### Computed values of densities of states near the Fermi level across crystals that contain titanium

For 9 crystals that contain titanium, the densities of states near the Fermi level were calculated with PBE using VASP. The results are collected in the following table. The atomic positions and cell parameters were fixed at the result of a preceding relaxation with r2SCAN. The column for mean atomic mass is computed from the formula of each crystal and is independent of the method used.

| crystal | mean atomic mass (u) | DOS within 0.2 eV of the Fermi level (states/eV per atom) |
|---|---|---|
| TiAl6Ru3 (Amm2) | 51.30 | 0.419 |
| Ti2N (rutile) | 36.58 | 0.486 |
| Ti3VSi4 (Pm) | 38.36 | 0.544 |
| Ti3WSi4 (Pm) | 54.97 | 0.558 |
| TiBeTeC (I2_12_12_1) | 49.12 | 0.574 |
| TiTaN2 (Cm) | 64.21 | 0.615 |
| TiTaC (R3m) | 80.28 | 0.684 |
| TiTaN2 (P3m1) | 64.21 | 0.721 |
| Ti2CuRu (P4mm) | 65.09 | 0.961 |

No crystal in the table exceeds the density of states near the Fermi level of Ti2CuRu, which is 0.961 states/eV per atom, and none falls below that of TiAl6Ru3, which is 0.419 states/eV per atom. There is a general tendency for the mean atomic mass to be higher in crystals with a higher density of states near the Fermi level. Not every pair follows the trend, however. Ti3VSi4 has a higher density of states near the Fermi level than TiAl6Ru3, with 0.544 states/eV per atom compared with 0.419 states/eV per atom, but its mean atomic mass of 38.36 u is lower than the 51.30 u of TiAl6Ru3.